### Effective hole mass and band gap for a set of crystals that contain calcium

For 14 crystals that contain calcium we calculated the effective hole mass and band gap with PBE+D3(BJ), using CP2K, and collected the results in the table below. Band gaps calculated with PBE+D3(BJ) are usually smaller than measured ones. Some of the crystals listed exist only on paper. Calculations like these do not show which of them can be made.

| crystal | structure | hole mass (mₑ) | band gap (eV) |
|---|---|---|---|
| CaHgCl4 | P-4m2 | 1.128 | 1.4 |
| CaMg2Cl6 | C2/m | 1.304 | 5.1 |
| Ca2Sb2Te5 | P-3m1 | 0.191 | 0.4 |
| Ca4SbPO | I4mm | 0.325 | 1.1 |
| BaCaMgTeO6 | F-43m | 1.120 | 1.7 |
| CaMg2Bi2 | P-3m1 | 0.102 | 0.6 |
| Ca2PI | R-3m | 0.648 | 1.5 |
| Ca4Sb2O | I4/mmm | 0.244 | 0.8 |
| BaCaH4 | Pmn2_1 | 1.195 | 2.4 |
| SrCaPI | Pmm2 | 0.958 | 0.7 |
| Ca2PF | P-3m1 | 0.448 | 0.4 |
| CaCdF4 | P4/nmm | 1.243 | 2.4 |
| Ca8SbAsP2I4 | P-1 | 0.580 | 1.4 |
| CaH2O2 | P-3m1 | 1.258 | 4.2 |

- As a rule, the effective hole mass is larger where the band gap is larger. This is a tendency, not a strict law.
- Ca4SbPO and SrCaPI go against this tendency. Ca4SbPO has the larger band gap of the two (1.1 eV against 0.7 eV), yet its effective hole mass (0.325 mₑ) is smaller than that of SrCaPI (0.958 mₑ).
- Ca4Sb2O and Ca2PF also go against the tendency. The band gap of Ca4Sb2O is 0.8 eV and that of Ca2PF is 0.4 eV, while their effective hole masses are 0.244 mₑ and 0.448 mₑ, so the effective hole mass of Ca4Sb2O is smaller.